### Computed Drude plasma energy and elastic constant C44 for a set of crystals of space group P-6m2

The table below lists the Drude plasma energy and elastic constant C44 of 13 crystals of space group P-6m2, as calculated with PBEsol in the unnamed plane-wave code.

```
crystal,Drude plasma energy (eV),C44 (GPa)
Nb2AsP,2.058,190
SrCdGe,3.067,22
SrCdSi,3.115,25
In2Ni3Pd,3.668,38
Mo2BAs,4.151,192
TaNbGe2,4.562,14
TiAl2Rh,4.633,99
TaRuGe,5.742,69
NiAg3,5.975,32
CuRh3,6.261,74
NiRu5,7.071,152
InCuAg2,7.312,30
RhRu3,7.517,161
```

- The elastic constants C44 range from 14 GPa for TaNbGe2 to 192 GPa for Mo2BAs.
- When the elastic constant C44 is compared with the Drude plasma energy across the table, no systematic trend emerges.
- A comparison of TaNbGe2 and TiAl2Rh shows that a similar Drude plasma energy (4.562 eV, 4.633 eV) does not imply a similar elastic constant C44 (14 GPa, 99 GPa).
- For the subset of 3 crystals that contain germanium, the average elastic constant C44 amounts to 35 GPa, whereas the other crystals average 99 GPa.